Computed minimum optical phonon frequency, mean nearest-neighbour distance, Fermi velocity and maximum zone-centre phonon frequency without LO shift of crystals of space group Cmmm

We run GPAW 26.7.0 with r2SCAN on 13 crystals of space group Cmmm and report their calculated minimum optical phonon frequency, mean nearest-neighbour distance, Fermi velocity and maximum zone-centre phonon frequency without LO shift in the table.

```
crystal  min. optical phonon at Γ (cm⁻¹)  mean nearest-neighbour distance (Å)  mean Fermi velocity (×10⁵ m/s)  max. phonon at Γ, no LO shift (cm⁻¹)
TaSi                                 -96                                2.588                             8.8                                398.34
TaCr                                 212                                2.602                             5.4                                236.93
AlMo                                  92                                2.689                             6.4                                368.02
AlW                                   62                                2.691                             7.4                                364.24
ReW                                  100                                2.705                             7.4                                197.78
TaAl3                                 47                                2.730                             5.8                                361.27
NbAl3                                 47                                2.730                             5.6                                362.33
TiAl3                                 99                                2.735                             5.0                                370.73
TaGa                                  63                                2.763                             6.1                                235.48
NbMo                                 195                                2.770                             7.8                                246.05
TaW                                  143                                2.779                             6.5                                192.31
NbAl                                 185                                2.822                             6.0                                320.26
TaAl                                 204                                2.825                             6.3                                313.40
```

The table places TaSi at the top in Fermi velocity, with 8.8 ×10⁵ m/s, and TiAl3 at the bottom, with 5.0 ×10⁵ m/s. Across the table, the mean nearest-neighbour distance gives no clear guide to the Fermi velocity. Splitting the table, we find a mean Fermi velocity of 6.1 ×10⁵ m/s for the 7 crystals that contain aluminium and of 7.0 ×10⁵ m/s for all others.

We report imaginary phonon frequencies as negative values in the table. Any such value means that the structure is not stable in this form.